The mean nearest-neighbour distance, work function and surface energy of films with (100) faces

Calculations with LDA in Quantum ESPRESSO 7.5 give the mean nearest-neighbour distance, work function and surface energy of the 15 films with (100) faces collected in the table.

```json
[
  {"crystal": "FeCoNi(100)", "crystal structure": "Imm2", "film": "3.6 Å", "mean nearest-neighbour distance (Å)": 2.29, "work function (eV)": 4.8, "surface energy (J/m²)": 3.0},
  {"crystal": "CoHgPd2O4(100)", "crystal structure": "C2/m", "film": "17.7 Å", "mean nearest-neighbour distance (Å)": 1.93, "work function (eV)": 4.5, "surface energy (J/m²)": 2.1},
  {"crystal": "WP(100)", "crystal structure": "Pnma", "film": "5.7 Å", "mean nearest-neighbour distance (Å)": 2.41, "work function (eV)": 5.3, "surface energy (J/m²)": 2.6},
  {"crystal": "Au(100)", "crystal structure": "I4/mmm", "film": "11.9 Å", "mean nearest-neighbour distance (Å)": 2.78, "work function (eV)": 5.3, "surface energy (J/m²)": 1.6},
  {"crystal": "Ag2PdSn(100)", "crystal structure": "Pmmn", "film": "4.6 Å", "mean nearest-neighbour distance (Å)": 2.68, "work function (eV)": 4.7, "surface energy (J/m²)": 1.1},
  {"crystal": "TaAl2Ni(100)", "crystal structure": "I-4m2", "film": "7.5 Å", "mean nearest-neighbour distance (Å)": 2.49, "work function (eV)": 4.3, "surface energy (J/m²)": 2.1},
  {"crystal": "TaRuO4(100)", "crystal structure": "Cmmm", "film": "9.6 Å", "mean nearest-neighbour distance (Å)": 1.93, "work function (eV)": 4.8, "surface energy (J/m²)": 1.7},
  {"crystal": "YAg2(100)", "crystal structure": "I4/mmm", "film": "9.1 Å", "mean nearest-neighbour distance (Å)": 2.89, "work function (eV)": 3.8, "surface energy (J/m²)": 1.6},
  {"crystal": "Co4Ru3(100)", "crystal structure": "C2/m", "film": "8.2 Å", "mean nearest-neighbour distance (Å)": 2.40, "work function (eV)": 5.2, "surface energy (J/m²)": 3.3},
  {"crystal": "Cu2IN(100)", "crystal structure": "I-4m2", "film": "3.5 Å", "mean nearest-neighbour distance (Å)": 1.92, "work function (eV)": 5.3, "surface energy (J/m²)": 0.6},
  {"crystal": "ZrTiN(100)", "crystal structure": "Pmn2_1", "film": "6.3 Å", "mean nearest-neighbour distance (Å)": 2.01, "work function (eV)": 3.3, "surface energy (J/m²)": 2.7},
  {"crystal": "TaAs(100)", "crystal structure": "I4_1md", "film": "5.1 Å", "mean nearest-neighbour distance (Å)": 2.54, "work function (eV)": 4.9, "surface energy (J/m²)": 2.7},
  {"crystal": "P3N5(100)", "crystal structure": "Imm2", "film": "6.5 Å", "mean nearest-neighbour distance (Å)": 1.63, "work function (eV)": 6.8, "surface energy (J/m²)": 4.0},
  {"crystal": "Sc2SeS2(100)", "crystal structure": "I-4m2", "film": "9.4 Å", "mean nearest-neighbour distance (Å)": 2.47, "work function (eV)": 5.5, "surface energy (J/m²)": 0.9},
  {"crystal": "TiNiGe(100)", "crystal structure": "Pnma", "film": "12.2 Å", "mean nearest-neighbour distance (Å)": 2.35, "work function (eV)": 3.2, "surface energy (J/m²)": 2.7}
]
```

Knowing the work function of a crystal in this table tells us little about its mean nearest-neighbour distance. No crystal in the table exceeds P3N5(100) in work function, which reaches 6.8 eV there, and none falls below TiNiGe(100), at 3.2 eV. The 3 crystals that contain nickel have a mean work function of 4.1 eV, the others one of 5.0 eV.